I calculated the elastic constant C33 and elastic constant C11 of 10 crystals that contain phosphorus with MACE-MPA-0 in MACE 0.3.16, and the results are in the table below. One limitation is that calculations of this kind can't tell whether all these crystals can be made. Some of them have only been described on paper.

```
crystal,structure,C33 (GPa),C11 (GPa)
In2SbP,P3m1,96,74.99
B2AsPO8,I-4,121,89.44
In3SbP2,I-4m2,75,90.45
Ga3Sb2P,I-4m2,89,96.26
NaMnP,P4/nmm,32,99.50
Al3CuP2Se2,P-4m2,105,131.24
Al2In3P5,R3m,147,135.77
AlGa6As3P4,R3m,146,139.12
YSc2Al2P5,R3m,168,164.03
B5As2P3,R3m,344,309.36
```

There is a general tendency for the elastic constant C11 and the elastic constant C33 to rise together, though not in every case. NaMnP and In2SbP go against this. The elastic constant C11 of NaMnP is higher (99.50 GPa against 74.99 GPa), but its elastic constant C33 is lower than that of In2SbP (32 GPa against 96 GPa).